Calculated minimum optical phonon frequency and elastic constant C12 of crystals of three elements

In the table that follows, 7 crystals of three elements are listed together with their minimum optical phonon frequency and elastic constant C12. These values were not measured but calculated, with MACE-MPA-0 in MACE. The column with the mean atomic mass did not come from the calculations but from the formulas.

| crystal | min. optical phonon at Γ (cm⁻¹) | mean atomic mass (u) | C12 (GPa) |
|---|---|---|---|
| MgBe4Au3 (R3) | 64.04 | 81 | 125.5 |
| VCrO3 (R-3) | 199.51 | 30 | 171.0 |
| TiWSi4 (P4/nmm) | 87.30 | 57 | 154.4 |
| GdScO3 (P3m1) | 134.53 | 50 | 142.7 |
| YScAs2 (P4/mmm) | 83.12 | 71 | 59.6 |
| FeNi2Pt (P4mm) | 102.27 | 92 | 107.2 |
| NbRuN2 (P3m1) | 48.78 | 55 | 191.9 |

Crystals with a higher mean atomic mass tended to have a lower elastic constant C12. An exception was found in MgBe4Au3 and YScAs2. Although the mean atomic mass was higher for MgBe4Au3 (81 u) than for YScAs2 (71 u), the elastic constant C12 of MgBe4Au3 was higher: 125.5 GPa against 59.6 GPa.